For 9 crystals that contain oxygen I calculated the effective electron mass, volume per atom and band gap with r2SCAN, using the unnamed plane-wave code. The results are in the table below.

```
crystal	electron mass (mₑ)	volume per atom (Å³)	band gap (eV)
YB3O6 (Ibam)	1.0	9.793	5.644
ScTaVAlO8 (I-4)	1.6	10.163	2.617
Li3TaO4 (Pmn2_1)	0.7	11.163	6.038
Mg4HfSnO8 (C2/m)	0.4	11.632	3.810
ZrTi2Pb3O9 (P4/mmm)	0.8	12.972	1.964
BaSrHfTiO6 (Pmmm)	0.7	13.291	2.811
Sr2HfPbO6 (P4/mmm)	0.2	14.497	1.134
LiInAg6O4 (R-3m)	0.3	17.985	0.765
SnSiO4 (P-3m1)	0.5	21.748	2.547
```

Band gap ranges from 0.765 eV for LiInAg6O4 up to 6.038 eV for Li3TaO4. As a rule, the larger the volume per atom, the smaller the band gap, although the trend is not strict. One exception is Mg4HfSnO8: its volume per atom is larger than that of ScTaVAlO8 (11.632 Å³ against 10.163 Å³), yet its band gap is larger (3.810 eV against 2.617 eV). A further case is SnSiO4 compared with Sr2HfPbO6. Its volume per atom is larger (21.748 Å³ versus 14.497 Å³), and still the band gap comes out larger for SnSiO4, at 2.547 eV against 1.134 eV for Sr2HfPbO6.

Calculations of this kind don't show whether all of these crystals can be made. Some of them exist only on paper.